### Films that contain molybdenum: work function, surface energy and mean nearest-neighbour distance

This table contains 8 films that contain molybdenum. Their work function, surface energy and mean nearest-neighbour distance were computed with r2SCAN in VASP.

```
crystal        crystal structure    film  work function (eV)  surface energy (J/m²)  mean nearest-neighbour distance (Å)
MoAsP(010)                Cmc2_1  11.5 Å               4.839                   1.07                                 2.37
WMo3(100)                   C2/m  13.3 Å               4.641                   3.12                                 2.68
W5Mo(010)                   Cmmm   4.5 Å               4.635                   3.28                                 2.60
WMo2C3(010)                   Cm   7.2 Å               4.403                   3.67                                 2.11
Al4RuMo(100)                Cmmm   6.8 Å               4.388                   1.66                                 2.60
HfMoN2(11-20)              P-6m2   5.9 Å               4.022                   2.40                                 2.09
TiMoN(110)                I4_1md   4.4 Å               3.613                   2.86                                 1.96
Ti2Mo3(100)                 C2/m  19.0 Å               3.458                   2.42                                 2.63
```

The surface energy ranges from 1.07 J/m² for MoAsP(010) to 3.67 J/m² for WMo2C3(010). The surface energy and the mean nearest-neighbour distance vary largely independently of each other in the table. Crystals that contain tungsten, 3 in number, average 3.36 J/m² in surface energy, while the remaining crystals average 2.08 J/m². HfMoN2(11-20) and Ti2Mo3(100) are nearly alike in surface energy (2.40 J/m² and 2.42 J/m²) yet differ clearly in mean nearest-neighbour distance (2.09 Å and 2.63 Å).